### Calculated maximum shift of a host atom and defect formation energy of point defects in crystals that contain tungsten

For 15 point defects in crystals that contain tungsten, the maximum shift of a host atom and defect formation energy were calculated with PBE+D3(BJ) using VASP 6.6.1, and the results are collected in the table below.

```
crystal     crystal structure                                            defect  max. shift of a host atom (Å)  defect formation energy (eV)
WMoSe3S                  P3m1                S-on-Mo antisite, cell of 24 atoms                            0.1                          5.59
W2SeS3                  P-6m2         W vacancy (site 2 of 3), cell of 35 atoms                            0.1                          5.28
WMoSe4                   Pmma                      Mo vacancy, cell of 23 atoms                            0.1                          5.23
W3MoSe7S                 P3m1         W vacancy (site 3 of 3), cell of 35 atoms                            0.1                          5.19
TaWSe2S2                P-6m2                 S-on-W antisite, cell of 24 atoms                            0.1                          4.82
TaWS4                   P-6m2         S vacancy (next to 3 W), cell of 23 atoms                            0.0                          3.80
W3MoTe4Se4                 Cm                 Se interstitial, cell of 25 atoms                            0.4                          3.63
TaWTeSe3                 P3m1                 Te interstitial, cell of 25 atoms                            3.0                          2.91
W2Se3S                 Pmn2_1                  S interstitial, cell of 25 atoms                            1.6                          2.27
NbWS4                    Pmma                W-on-Nb antisite, cell of 24 atoms                            0.0                          0.62
NbW2MoS8                 Pmm2  Mo-on-W antisite (site 2 of 2), cell of 24 atoms                            0.0                         −0.19
Ta2WMoS8                 Pmm2                 Ta interstitial, cell of 25 atoms                            0.1                         −0.25
TaNbW2Se8                Pmm2                  O interstitial, cell of 25 atoms                            0.6                         −1.08
NbWTe2S2                P-6m2                S-on-Te antisite, cell of 24 atoms                            0.1                         −1.32
NbWSe2S2                 P3m1                 Li interstitial, cell of 25 atoms                            0.1                         −2.19
```

- The defect formation energy does not appear to follow the maximum shift of a host atom in any consistent way across this set of crystals.
- The highest defect formation energy in the table belongs to the S-on-Mo antisite in WMoSe3S, at 5.59 eV, while the lowest is that of the Li interstitial in NbWSe2S2, at −2.19 eV.
- A mean defect formation energy of −0.83 eV is found for the 5 crystals that contain niobium, compared with 3.85 eV for the rest of the table.

Only neutral defects are treated, with energies defined relative to the pure elements as the source and sink of atoms.